Computed formation energy, elastic constant C11 and bulk modulus for a set of crystals that contain thallium

For 9 crystals that contain thallium, the formation energy, elastic constant C11 and bulk modulus were calculated with PBEsol using Quantum ESPRESSO, and the results are gathered in the following table.

| crystal | formation energy (eV/atom) | C11 (GPa) | bulk modulus (GPa) |
|---|---|---|---|
| TlPbBr3 (cubic perovskite) | -0.855 | 56 | 23 |
| TlCl (rock salt) | -0.971 | 52 | 24 |
| LiTlC (half-Heusler) | 0.765 | 186 | 82 |
| TlCu2S2 (I4/mmm) | -0.285 | 98 | 52 |
| TaTlPt (half-Heusler) | -0.061 | 235 | 172 |
| AlGaTlP3 (P3m1) | -0.210 | 132 | 74 |
| YTlTe2 (R-3m) | -1.033 | 63 | 36 |
| GaTlAg2O4 (P-3m1) | -0.800 | 152 | 124 |
| TlNO3 (R3m) | -0.656 | 39 | 18 |

Of all the crystals listed, LiTlC shows the highest formation energy (0.765 eV/atom), while the lowest formation energy belongs to YTlTe2 (-1.033 eV/atom). Looking across the table, the formation energy is mostly higher where the elastic constant C11 is higher, even if this does not hold for every pair of crystals. The comparison between YTlTe2 and TlNO3 does not fit this picture. The elastic constant C11 of YTlTe2 is 63 GPa, higher than the 39 GPa of TlNO3, but the formation energy of YTlTe2 is lower, at -1.033 eV/atom compared with -0.656 eV/atom.